# Computed density and volume per atom of crystals of space group P1

The following table presents the density and volume per atom of 11 crystals of space group P1, as calculated with PBE using VASP 6.6.1. The mean atomic mass requires no calculation of the crystal, since it is fixed by the chemical formula. Volumes obtained with PBE are generally a little larger than measured values, so that the densities are somewhat underestimated.

\begin{tabular}{lrrr}
\hline
crystal & density (g/cm³) & volume per atom (Å³) & mean atomic mass (u) \\
\hline
K & 0.9 & 74.07 & 39.10 \\
TiBr3 & 3.4 & 35.24 & 71.89 \\
Al3Ga2Sb5 & 4.6 & 30.20 & 82.92 \\
Pr4O & 7.0 & 27.66 & 115.93 \\
ZnCd3Se3S & 5.1 & 27.22 & 83.95 \\
In & 7.0 & 27.16 & 114.82 \\
Tm3BF & 7.3 & 24.55 & 107.32 \\
Na2S & 1.8 & 23.78 & 26.01 \\
Mg7Se & 2.2 & 23.45 & 31.14 \\
ZnBe2Se3 & 4.6 & 19.38 & 53.39 \\
Si3B5 & 2.6 & 10.88 & 17.29 \\
\hline
\end{tabular}

A higher mean atomic mass is, for the most part, accompanied by a higher density. One deviation concerns K and Si3B5. The mean atomic mass is higher for K, at 39.10 u against 17.29 u, but the density of K, 0.9 g/cm³, is lower than that of Si3B5, 2.6 g/cm³. The volume per atom of K is 74.07 Å³, whereas that of Si3B5 is 10.88 Å³. Because density is the mean atomic mass divided by this volume, the more spacious arrangement of K makes it the less dense crystal even though its atoms are heavier. The values of the density span the interval between 0.9 g/cm³, found for K, and 7.3 g/cm³, found for Tm3BF.